**Crystals of four elements: calculated volume per atom and maximum atomic spin moment**

For 7 crystals of four elements, the volume per atom and maximum atomic spin moment were calculated with PBE, using GPAW 26.7.0. The results are given in the following table. The column for the mean atomic mass was determined by the formula of each compound, not by the calculations.

```
crystal            volume per atom (Å³)  max. spin moment of an atom (μB)  mean atomic mass (u)
Zr2HfMoO8 (P-4m2)                10.990                             1.672                  48.7
ScInFeS4 (Imma)                  21.206                             3.184                  49.1
BaSrRu2O6 (Imm2)                 12.848                             1.340                  52.3
Ba2NiMoO6 (Fm-3m)                13.370                             1.612                  52.5
CoNi2PtB2 (Fmm2)                  9.745                             0.948                  65.5
MnNiGeSn (F-43m)                 16.827                             3.603                  76.2
CoCu2SnTe4 (C2)                  28.229                             1.792                 101.9
```

In most cases, a larger volume per atom was accompanied by a larger maximum atomic spin moment. An exception to this tendency was CoCu2SnTe4: its volume per atom was larger than that of MnNiGeSn (28.229 Å³ against 16.827 Å³), yet its maximum atomic spin moment was smaller (1.792 μB against 3.603 μB). The volume per atom ranged from 9.745 Å³ for CoNi2PtB2 to 28.229 Å³ for CoCu2SnTe4.